Listed below are the band gap, ionisation energy and electron affinity of 10 films that contain oxygen, each computed at the PBE level with CP2K.

```
crystal         crystal structure    film  band gap (eV)  ionisation energy (eV)  electron affinity (eV)
Sr2MgB2O6(100)               C2/m  12.0 Å            3.4                     4.4                    1.00
MgZnO2(11-20)                R-3m   7.6 Å            0.8                     4.8                    4.00
Bi2SeO2(101)               I4/mmm   7.5 Å            1.6                     4.9                    3.28
LaLuO3(001)                  Pnma   5.8 Å            2.9                     5.2                    2.23
Ta2O5(010)                   Cmmm  12.9 Å            1.0                     5.5                    4.56
LaTaO4(100)                 I-4m2   8.0 Å            3.5                     5.8                    2.32
HfO2(001)                I4_1/amd   5.3 Å            3.9                     5.8                    1.94
SrBiBrO2(100)                Cmcm  11.7 Å            1.4                     5.9                    4.48
TaNbO5(100)                Pmn2_1   3.9 Å            2.8                     6.8                    3.96
LuTaO4(010)                    Pc  15.3 Å            3.9                     7.3                    3.47
```

A tendency was seen for the band gap to be smaller in crystals with a larger electron affinity. For LuTaO4(010) and LaLuO3(001), the relation was reversed: LuTaO4(010) had the larger electron affinity (3.47 eV, compared with 2.23 eV), yet its band gap (3.9 eV) was larger than that of LaLuO3(001) (2.9 eV).